We computed the formation energy, volume per atom and density of 11 crystals that contain nitrogen with PW91 in Quantum ESPRESSO. The values are listed below. The column with the mean atomic mass contains no calculated values. These follow from the formula of each crystal.

```
crystal           formation energy (eV/atom)  volume per atom (Å³)  mean atomic mass (u)  density (g/cm³)
YScN2 (P4/mmm)                       -1.7982                  13.2                  40.5             5.09
La2PN (P4/mmm)                       -1.2089                  23.6                  80.7             5.69
In2AsN (P-4m2)                        0.1095                  22.0                  79.6             6.02
Zr4C3N (Pm-3m)                       -1.2050                  12.8                  51.9             6.72
Zr4CN3 (Pm-3m)                       -1.6228                  12.4                  52.4             7.04
NbN (rock salt)                      -1.0281                  10.8                  53.5             8.22
Zr2HfCN2 (P-3m1)                     -1.5571                  12.3                  66.8             8.99
ZrHfCN (P4/mmm)                      -1.4336                  12.4                  73.9             9.93
HfRuN (P3m1)                         -0.5127                  13.6                  97.9            11.96
HfTaCN (P4/mmm)                      -1.1733                  11.5                  96.4            13.93
TaN (rock salt)                      -0.8991                  10.8                  97.5            15.03
```

Looking down the table, one sees that the volume per atom mostly runs opposite to the density: crystals with a higher density usually have a smaller volume per atom. A comparison of HfRuN with Zr4CN3 runs against this tendency: HfRuN has a higher density (11.96 g/cm³ against 7.04 g/cm³), and yet its volume per atom, 13.6 Å³, is larger than the 12.4 Å³ of Zr4CN3. HfRuN is denser than Zr4CN3 despite its larger volume per atom. The reason is the mean atomic mass, 97.9 u compared with 52.4 u, and because density is this mass divided by the volume per atom, nothing else is needed to explain it.